## Computed transverse speed of sound and bulk modulus in crystals of two elements

I ran MACE-MPA-0 calculations in MACE for 9 crystals of two elements. The table gives the resulting transverse speed of sound and bulk modulus for each of them.

```
crystal,structure,transverse speed of sound (km/s),bulk modulus (GPa)
NbMo,P4/nmm,2.66,243.32
CrSi2,P6_422,5.25,205.69
HfS,WC type,3.09,163.70
VAl3,I4/mmm,4.57,121.54
HfCu,CsCl type,1.97,120.61
PtSe2,Pa-3,1.80,92.64
PdTe2,Pa-3,1.69,57.13
Al3In,Cu3Au type,1.86,53.67
CuSn4,Ccce,1.14,48.98
```

A higher bulk modulus tends to come with a higher transverse speed of sound here, although the pattern is not strict. Among the exceptions I count NbMo and VAl3. Here the crystal with the higher bulk modulus, NbMo (243.32 GPa against 121.54 GPa), has the lower transverse speed of sound (2.66 km/s against 4.57 km/s).